For 13 films with (010) faces, the band gap, electron affinity and ionisation energy were calculated with LDA in SIESTA and are given in the table. The crystal structures were relaxed beforehand with PBEsol.

```
crystal           crystal structure    film  band gap (eV)  electron affinity (eV)  ionisation energy (eV)
PdPtTe4(010)                 P2_1/c   6.8 Å          0.207                     4.8                   5.048
AlBPN(010)                       Cm   6.1 Å          1.208                     3.9                   5.070
Ga2In3AsP4(010)                Imm2   8.1 Å          0.940                     4.1                   5.079
Mg4ZnO5(010)                   Immm   8.4 Å          3.044                     2.1                   5.139
AlGa4InAs6(010)                  Cm   6.1 Å          0.251                     5.1                   5.304
Al3Ga2As3P2(010)                 Cm   5.9 Å          0.293                     5.1                   5.428
Ga3AlN4(010)                     Cm   4.7 Å          1.490                     4.3                   5.767
ZnCdSe2(010)                     Cm   4.1 Å          2.619                     3.5                   6.110
ZnCd3Se2S2(010)                  Cm   4.1 Å          2.592                     3.6                   6.168
CsPbBr3(010)                   Pnma   4.5 Å          3.816                     2.5                   6.300
TlBiCl4(010)                   Cmmm  15.2 Å          1.579                     4.9                   6.474
Na2SO4(010)                    Fddd  12.2 Å          4.314                     2.2                   6.510
HfTiO4(010)                      Pc  14.8 Å          2.897                     4.6                   7.518
```

The tendency is clear but not strict: a larger electron affinity usually means a smaller band gap. TlBiCl4(010) and Ga2In3AsP4(010) do not fit. The electron affinity is larger for TlBiCl4(010) (4.9 eV against 4.1 eV), while the band gap of TlBiCl4(010) is larger (1.579 eV against 0.940 eV).